The following table brings together 18 point defects in crystals that contain nickel, with change in volume per atom and distance to the site's neighbours for each, as calculated with PET-MAD-S 1.6 in the program UPET 0.3.1.

<table>
<tr><th>crystal</th><th>crystal structure</th><th>defect</th><th>change in volume (%)</th><th>mean distance to neighbours (Å)</th></tr>
<tr><td>CaAl2Ni3</td><td>P6/mmm</td><td>Zr-doped, cell of 36 atoms</td><td>-1.509</td><td>3.0803</td></tr>
<tr><td>ScNi</td><td>P4/mmm</td><td>12.5% Pt, +3% biaxial strain in the (001) plane</td><td>0.996</td><td>2.9559</td></tr>
<tr><td>Zr2Ni</td><td>I4/mcm</td><td>12.5% Ag</td><td>1.863</td><td>2.8327</td></tr>
<tr><td>TiAlNiRu</td><td>P4mm</td><td>25% Sc</td><td>1.724</td><td>2.8118</td></tr>
<tr><td>LaNiAuSn2</td><td>Cmme</td><td>Sb-doped, cell of 30 atoms</td><td>0.059</td><td>2.7485</td></tr>
<tr><td>Al2NiRu</td><td>P4/mmm</td><td>Ir-doped, cell of 32 atoms</td><td>0.032</td><td>2.7218</td></tr>
<tr><td>NiCuSb2</td><td>P-3m1</td><td>25% Al</td><td>4.342</td><td>2.7205</td></tr>
<tr><td>NiRuSi2</td><td>P4/mmm</td><td>Pd-doped, cell of 32 atoms</td><td>0.920</td><td>2.7117</td></tr>
<tr><td>Al3Ni2</td><td>R-3m</td><td>12.5% Pd</td><td>1.908</td><td>2.6440</td></tr>
<tr><td>Ni4Pt3SiGe3</td><td>P3m1</td><td>11.1% Sb</td><td>2.239</td><td>2.6208</td></tr>
<tr><td>Ti2Al9Ni2Cu2</td><td>P3m1</td><td>25% Co</td><td>-0.096</td><td>2.6063</td></tr>
<tr><td>Ni8Si7Ge</td><td>Cm</td><td>6.25% Ag</td><td>2.467</td><td>2.5945</td></tr>
<tr><td>ThNi2Ge2</td><td>I4/mmm</td><td>10% Sb, +0.75% biaxial strain in the (001) plane</td><td>1.345</td><td>2.5857</td></tr>
<tr><td>NiPt5SiGe3</td><td>Amm2</td><td>As-doped, cell of 30 atoms</td><td>0.187</td><td>2.5595</td></tr>
<tr><td>Ni3IrSi3Ge</td><td>Pm</td><td>Ga-doped, cell of 32 atoms</td><td>0.490</td><td>2.5457</td></tr>
<tr><td>NiS</td><td>NiAs type</td><td>8.33% Cu</td><td>1.091</td><td>2.4873</td></tr>
<tr><td>NbNiSi</td><td>half-Heusler</td><td>Hf-doped, cell of 24 atoms</td><td>0.608</td><td>2.4695</td></tr>
<tr><td>Ni3PtSi8</td><td>P4/mmm</td><td>Cu-doped, cell of 24 atoms</td><td>2.264</td><td>2.4107</td></tr>
</table>

No consistent relation between the distance to the site's neighbours and the change in volume per atom emerges from these values. The 7 crystals in the table that contain silicon have a mean distance to the site's neighbours of 2.5589 Å, compared with 2.7450 Å for the rest. Close as NiCuSb2 with 25% Al and Pd-doped NiRuSi2 are in distance to the site's neighbours (2.7205 Å and 2.7117 Å), they stand well apart in change in volume per atom: 4.342 % for NiCuSb2 with 25% Al, 0.920 % for Pd-doped NiRuSi2.